The table lists minimum direct gap and ionisation energy for 12 films that contain gallium, calculated with HSE06 in VASP. Structure relaxation precedes these calculations and uses PBE.

```
crystal           crystal structure                     film  minimum direct gap (eV)  ionisation energy (eV)
Ga2BiSb(110)                  I-42d                    8.9 Å                      0.9                     4.6
GaIn2Sb3(010)                  Imm2                    6.9 Å                      1.0                     4.9
Ga3SbP2(010)                   Imm2                   12.2 Å                      1.4                     4.9
ScGaN2(11-20)                  P3m1                    6.8 Å                      3.0                     5.1
GaIn2SbAs2(100)                Imm2                    8.8 Å                      1.5                     5.2
Ga2SbAs(11-20)                 P3m1                    8.5 Å                      1.7                     5.3
AlGaInAs3(11-20)               P3m1                    8.3 Å                      1.9                     5.5
AlGaSbP(11-20)                 P3m1                    4.1 Å                      2.4                     5.9
CsGaS2(001)                    C2/c                   11.1 Å                      3.7                     5.9
GaCuSe2(110)                  I-42d                    6.0 Å                      1.9                     6.1
AlGa3O6(100)                      –  12 Å, Al at the surface                      4.1                     8.0
Ga2O3(100)                        –  12 Å, Ga at the surface                      3.8                     8.3
```

Across the table, minimum direct gaps and ionisation energies mostly rise together. Compare ScGaN2(11-20) with AlGaInAs3(11-20): the minimum direct gap of ScGaN2(11-20) is larger at 3.0 eV (against 1.9 eV), but its ionisation energy of 5.1 eV is lower than the 5.5 eV of AlGaInAs3(11-20). Averaged over the 6 crystals that contain antimony, the ionisation energy is 5.1 eV. The others average 6.5 eV.